This screening covers 6 crystals of space group Pm-3 that contain tin. For each crystal, the elastic constant C11, lattice parameter a and density were computed at the SevenNet-l3i5 level using SevenNet.

| crystal | C11 (GPa) | a (Å) | density (g/cm³) |
|---|---|---|---|
| Ta6InSn | 277.78 | 5.3340 | 14.435 |
| Ta6HgSn | 290.22 | 5.3231 | 15.468 |
| Ti6InSn | 183.87 | 5.2435 | 5.998 |
| InW6Sn | 334.98 | 5.1470 | 16.278 |
| V6InSn | 207.05 | 4.9817 | 7.242 |
| V6NiSn | 185.41 | 4.8202 | 7.162 |

The elastic constant C11 of InW6Sn is the highest in this set, at 334.98 GPa. At the other end, Ti6InSn has an elastic constant C11 of 183.87 GPa. The ranking by elastic constant C11 matches the ranking by density without exception.